The table below lists the band gap, ionisation energy and electron affinity of 7 sheets that contain oxygen, calculated with r2SCAN in VASP 6.6.1. Prior to these calculations, the crystal structures were relaxed with r2SCAN+rVV10.

| crystal | form | band gap (eV) | ionisation energy (eV) | electron affinity (eV) |
|---|---|---|---|---|
| TiGeO3 | single layer | 2.0 | 6.056 | 4.1 |
| CdH2O2 | single layer | 2.9 | 4.637 | 1.8 |
| NiH2O2 | 3 layers | 2.0 | 2.812 | 0.8 |
| Hg2MoO4 | 2 layers | 2.3 | 7.063 | 4.7 |
| Tl2O | single layer | 1.2 | 5.020 | 3.8 |
| CrClO | single layer | 1.6 | 6.469 | 4.9 |
| SnO | 3 layers | 0.6 | 4.373 | 3.8 |

The highest ionisation energy in the table belongs to Hg2MoO4, at 7.063 eV, while the lowest is that of NiH2O2, at 2.812 eV. As a general tendency, rather than a rule, the crystals with a larger electron affinity are also those with a higher ionisation energy. Compared with Hg2MoO4, CrClO has the larger electron affinity (4.9 eV against 4.7 eV) and nevertheless the lower ionisation energy (6.469 eV against 7.063 eV), contrary to the tendency.